The table lists layer spacing and minimum direct gap for 12 sheets that contain zirconium. All values were calculated with PBE+D3(BJ) in VASP 6.6.1.

| crystal | form | layer spacing (Å) | minimum direct gap (eV) |
|---|---|---|---|
| ZrTiS6 | 2 layers | 8.75 | 0.42 |
| ZrAsBr | parallel, As over Br | 6.75 | 1.25 |
| ZrHf3N4Cl4 | 2 layers | 9.20 | 2.40 |
| ZrHf3Se7S | 2 layers | 6.06 | 0.40 |
| Zr2Hf2Se3S5 | 2 layers | 5.92 | 0.60 |
| ZrHf2Se3S3 | 3 layers | 5.96 | 0.65 |
| ZrNCl | 2 layers | 9.20 | 2.14 |
| ZrSn3S8 | 2 layers | 5.82 | 1.15 |
| ZrSeS | turned 180°, Se over Zr | 5.99 | 1.20 |
| ZrSn2S6 | 2 layers | 5.84 | 1.28 |
| ZrS2 | parallel, S over a deeper S | 5.75 | 1.65 |
| ZrP2H2O6 | 2 layers | 5.47 | 4.32 |

Sorting by layer spacing gives no clear order in minimum direct gap. The two look unrelated in this set. 8 crystals here contain sulfur. Their mean layer spacing is 6.26 Å. For the others, it is 7.65 Å.